### The energy above the bulk and layer spacing of sheets that contain nitrogen

In the following table you will find 10 sheets that contain nitrogen together with their energy above the bulk and layer spacing. All of these numbers were calculated with PET-OMat-S+D3(BJ) in UPET.

| crystal | form | energy above the bulk (J/m²) | layer spacing (Å) |
|---|---|---|---|
| SiPbN2 | 2 layers | 0.48 | 7.146 |
| ZrIN | 2 layers | 0.38 | 10.420 |
| Zn2NCl | 3 layers | 0.36 | 6.466 |
| Ti2BrN2Cl | 2 layers | 0.36 | 9.206 |
| ZrBrN | 2 layers | 0.32 | 9.752 |
| Zr2BrN2Cl | 2 layers | 0.31 | 9.458 |
| ZrNCl | 3 layers | 0.29 | 9.179 |
| Ti4BrN4Cl3 | 2 layers | 0.28 | 7.898 |
| ZrTi3N4Cl4 | 2 layers | 0.27 | 7.816 |
| HfNCl | 2 layers | 0.26 | 8.017 |

Of all the crystals here, SiPbN2 has the highest energy above the bulk (0.48 J/m²), while HfNCl has the lowest (0.26 J/m²). Knowing the energy above the bulk of a crystal in this table tells me little about its layer spacing. The 7 crystals that contain chlorine have a mean energy above the bulk of 0.30 J/m², the others one of 0.39 J/m².